Table of effective electron mass and minimum direct gap for crystals of three elements

The table lists 18 crystals of three elements together with their effective electron mass and minimum direct gap. All values were calculated with LDA in SIESTA 5.4.2. The crystal structures were relaxed beforehand with PBEsol.

```
crystal	electron mass (mₑ)	minimum direct gap (eV)
Al2HgS4 (spinel)	0.1	1.55
SrAgAs (P4_2/mmc)	0.2	0.74
Ge2TeS (Cm)	0.2	0.46
NaLiTe (Pnma)	0.2	2.25
AlIn3O6 (R3)	0.2	1.79
ZnSnO3 (C2/m)	0.2	1.50
Al2AsP (R3m)	0.3	2.17
ZnPbSe2 (P3m1)	0.3	1.37
Ca3BN3 (P4/mmm)	0.4	0.52
Cs6Cl4O (R-3c)	0.4	2.09
Al4SiO8 (C2/m)	0.4	4.51
Al2BN3 (P6_3mc)	0.5	4.81
GaBO3 (R-3c)	0.6	4.07
Sc2ZnO4 (R3m)	0.8	3.06
ZrSO (P2_13)	0.8	2.93
Ti3GeO8 (P312)	1.4	3.49
ZrTiO4 (Cm)	1.8	2.90
Hf3TiO8 (P-43m)	2.0	3.42
```

The minimum direct gap and the effective electron mass go roughly hand in hand here. A larger minimum direct gap generally comes with a larger effective electron mass. NaLiTe and Ca3BN3 run against this tendency. Although NaLiTe has the larger minimum direct gap (2.25 eV, compared with 0.52 eV for Ca3BN3), its effective electron mass of 0.2 mₑ is smaller than the 0.4 mₑ of Ca3BN3. For Al2BN3 the minimum direct gap is 4.81 eV, the largest value in the table. For Ge2TeS it is 0.46 eV, the smallest value.